# Crystals that contain tin: minimum optical phonon frequency, formation energy, bulk modulus and Poisson's ratio

Using UPET at the PET-OMat-S level, we obtain the minimum optical phonon frequency, formation energy, bulk modulus and Poisson's ratio for 9 crystals that contain tin. The table below summarizes them.

<table>
<tr><th>crystal</th><th>min. optical phonon at Γ (cm⁻¹)</th><th>formation energy (eV/atom)</th><th>bulk modulus (GPa)</th><th>Poisson's ratio</th></tr>
<tr><td>AuSn2Sb (P-3m1)</td><td>43</td><td>-0.03</td><td>39</td><td>0.42</td></tr>
<tr><td>In2CuSn (P4/mmm)</td><td>-31</td><td>0.08</td><td>50</td><td>0.42</td></tr>
<tr><td>NiSnN2 (P3m1)</td><td>74</td><td>0.40</td><td>147</td><td>0.39</td></tr>
<tr><td>Ti3Nb3SnSb (R3)</td><td>86</td><td>-0.30</td><td>130</td><td>0.37</td></tr>
<tr><td>Co3W3Si2GeSn (Pm)</td><td>74</td><td>0.01</td><td>184</td><td>0.37</td></tr>
<tr><td>ZrHfSn (P-62m)</td><td>55</td><td>-0.40</td><td>111</td><td>0.30</td></tr>
<tr><td>Ge5SnN8 (Pm)</td><td>88</td><td>-0.01</td><td>144</td><td>0.30</td></tr>
<tr><td>Si5Sn3 (Pmm2)</td><td>48</td><td>0.15</td><td>60</td><td>0.26</td></tr>
<tr><td>HfNiSn (half-Heusler)</td><td>167</td><td>-0.63</td><td>132</td><td>0.25</td></tr>
</table>

The bulk modulus spans a range from 39 GPa for AuSn2Sb to 184 GPa for Co3W3Si2GeSn. A higher minimum optical phonon frequency tends to go with a higher bulk modulus in this table. Compare HfNiSn with Co3W3Si2GeSn. The minimum optical phonon frequency of HfNiSn is higher (167 cm⁻¹ against 74 cm⁻¹), while its bulk modulus is lower (132 GPa against 184 GPa).

Negative entries in the phonon table stand for imaginary frequencies. Wherever one appears, the structure is unstable in the form given.